**Crystals of three elements, minimum direct gap, volume per atom and density from calculation**

For 13 crystals of three elements, minimum direct gap, volume per atom and density were computed at the vdW-DF2 level using SIESTA 5.4.2 and are summarized in the table. Unlike the other columns, the mean atomic mass follows from the chemical formula rather than from calculation.

| crystal | structure | mean atomic mass (u) | minimum direct gap (eV) | volume per atom (Å³) | density (g/cm³) |
|---|---|---|---|---|---|
| MgCN2 | R-3m | 16.08 | 4.6 | 11.558 | 2.3 |
| K5NaTe3 | P-62m | 66.81 | 0.8 | 43.805 | 2.5 |
| ZnBe3O4 | Amm2 | 19.55 | 3.7 | 9.061 | 3.6 |
| Rb2PtCl6 | Fm-3m | 64.30 | 1.4 | 28.980 | 3.7 |
| Cs2SiF6 | Fm-3m | 45.32 | 7.0 | 19.931 | 3.8 |
| Sc3Al2N5 | I4/mmm | 25.89 | 0.5 | 11.057 | 3.9 |
| TiSi3O8 | C2/m | 21.68 | 1.6 | 9.106 | 4.0 |
| Zn2P2O7 | C2/m | 27.70 | 3.9 | 11.546 | 4.0 |
| Mg3Zn5O8 | Pm | 32.99 | 1.6 | 13.504 | 4.1 |
| GaAlN2 | P3m1 | 31.18 | 2.4 | 11.898 | 4.4 |
| ZnSiO3 | C2/m | 28.29 | 2.6 | 10.345 | 4.5 |
| TiPbBr6 | R3 | 91.81 | 1.3 | 33.050 | 4.6 |
| Cd2SeS | R3m | 83.96 | 0.3 | 29.410 | 4.7 |

The volume per atom of K5NaTe3, 43.805 Å³, is the maximum of the set. The minimum, 9.061 Å³, belongs to ZnBe3O4. Crystals with a larger volume per atom tend to have a higher mean atomic mass.

MgCN2 deviates from this trend: its volume per atom (11.558 Å³) exceeds that of ZnSiO3 (10.345 Å³), yet its mean atomic mass (16.08 u) is lower than that of ZnSiO3 (28.29 u). For the subset of 5 crystals that contain oxygen, the mean volume per atom is 10.712 Å³. For the remaining crystals it is 23.711 Å³.